Here the calculated formation energy and volume per atom are shown for 10 crystals that contain antimony. The values come from r2SCAN+D3(BJ) calculations carried out in GPAW.

| crystal | structure | formation energy (eV/atom) | volume per atom (Å³) |
|---|---|---|---|
| TiSb2O6F2 | P-3m1 | -1.952 | 13.6 |
| Sb2O3 | Fd-3m | -1.447 | 17.1 |
| SrSbSe2F | P4/nmm | -1.911 | 23.8 |
| Al3SbAs2 | I-4m2 | -0.452 | 24.6 |
| GaSbTeSe2 | P3m1 | -0.294 | 25.9 |
| Sb4SeS | P-3m1 | -0.105 | 27.1 |
| Sb8TeSe3 | P3m1 | -0.085 | 28.7 |
| AlSb | zinc blende | -0.240 | 29.0 |
| AlIn2Sb2As | P3m1 | -0.273 | 30.4 |
| SnSbBr | P3m1 | -0.214 | 32.2 |

The volume per atom mostly follows the formation energy, so that a higher formation energy tends to come with a larger volume per atom. One exception is Sb4SeS compared with AlIn2Sb2As: its formation energy is higher, -0.105 eV/atom against -0.273 eV/atom, but its volume per atom of 27.1 Å³ is smaller than the 30.4 Å³ of AlIn2Sb2As. Another case that does not follow the tendency is Sb8TeSe3 compared with SnSbBr. With -0.085 eV/atom, Sb8TeSe3 has the higher formation energy of the two, against -0.214 eV/atom for SnSbBr, but its volume per atom of 28.7 Å³ is smaller than the 32.2 Å³ found for SnSbBr.